For 13 films with (100) faces I calculated the minimum direct gap and electron affinity with r2SCAN, running the calculations in GPAW 26.7.0. The table lists the results.

```
crystal           crystal structure    film  minimum direct gap (eV)  electron affinity (eV)
CuBiSeO(100)                 P4/nmm   9.7 Å                     0.18                     4.1
Mg2SeS(100)                    Pmmn   5.6 Å                     1.03                     3.8
BaCdPF(100)                  P4/nmm   6.6 Å                     1.10                     2.7
SnPb2Se3(100)                I4/mmm   8.6 Å                     1.14                     3.7
GaIn3Te2Se2(100)                 C2   8.2 Å                     1.21                     4.5
SnPbTeSe(100)                P4/nmm   4.4 Å                     1.45                     3.5
CdHgS2(100)                  Pca2_1  10.8 Å                     1.46                     4.6
ZrS2(100)                    Pca2_1  12.8 Å                     1.62                     3.0
AlInP2(100)                   P-4m2  14.0 Å                     1.76                     4.2
SnO2(100)                      Pbcn   4.7 Å                     1.91                     6.4
CdSeO4(100)                  Pmn2_1  13.1 Å                     3.06                     5.4
ZrHfO4(100)                    Cmmm  13.7 Å                     4.21                     3.5
SiO2(100)                    rutile  10.5 Å                     5.67                     3.3
```

The electron affinity and the minimum direct gap do not follow each other in any clear way here.